**A survey of band gaps in crystals that contain zinc**

Calculations with PBE+D3(BJ) in CP2K supplied the band gaps for the 8 crystals that contain zinc listed here. The geometries were not optimised in these calculations but taken from an earlier relaxation with PBEsol. The mean atomic mass in the table is not a result of the calculations. It follows directly from the chemical formula.

```
crystal    structure  band gap (eV)  mean atomic mass (u)
ZnS           P6_3mc            2.2                  48.7
MgZnO2          Amm2            1.8                  30.4
Zn2SeS        Pmc2_1            1.7                  60.4
ZnCd2S3         P3m1            1.3                  64.4
MgZnCdTe3       P3m1            1.1                  97.5
ZnSe2           Pa-3            0.7                  74.4
BaZn2Sn2      P4/nmm            0.0                 101.1
ZnAg3           Imm2            0.0                  97.2
```

Crystals with a larger band gap tend, on the whole, to have a lower mean atomic mass. The tendency does not hold everywhere. For ZnS, the band gap is 2.2 eV, above the 1.8 eV of MgZnO2, but the mean atomic mass of ZnS, 48.7 u, is higher than that of MgZnO2, 30.4 u. Averaged over the 3 crystals that contain sulfur, the band gap is 1.7 eV. For the remainder, the average is 0.7 eV.